Exercise: volume per atom and Debye temperature across crystals that contain carbon

Using the unnamed code with r2SCAN, volume per atom and Debye temperature were computed for 8 crystals that contain carbon, and these values make up the table below.

| crystal | structure | volume per atom (Å³) | elastic Debye temperature (K) |
|---|---|---|---|
| Ge3Sn2C | Imm2 | 22.2 | 325.65 |
| HfTa3Al2C2 | P3m1 | 14.7 | 458.27 |
| Ge3C | P-4m2 | 16.9 | 474.90 |
| Co8BC3 | C2/m | 9.1 | 512.72 |
| Hf4CN3 | Pm-3m | 11.8 | 531.71 |
| Ta3Mo3CN5 | P2 | 10.5 | 660.12 |
| GeC | P6_3mc | 11.9 | 753.49 |
| CO2 | P4_12_12 | 7.5 | 1127.70 |

If the rows are compared pairwise, the one with the larger volume per atom usually has the lower Debye temperature. Compare GeC with Co8BC3. With 11.9 Å³ against 9.1 Å³, GeC has the larger volume per atom, and still its Debye temperature is higher: 753.49 K against 512.72 K.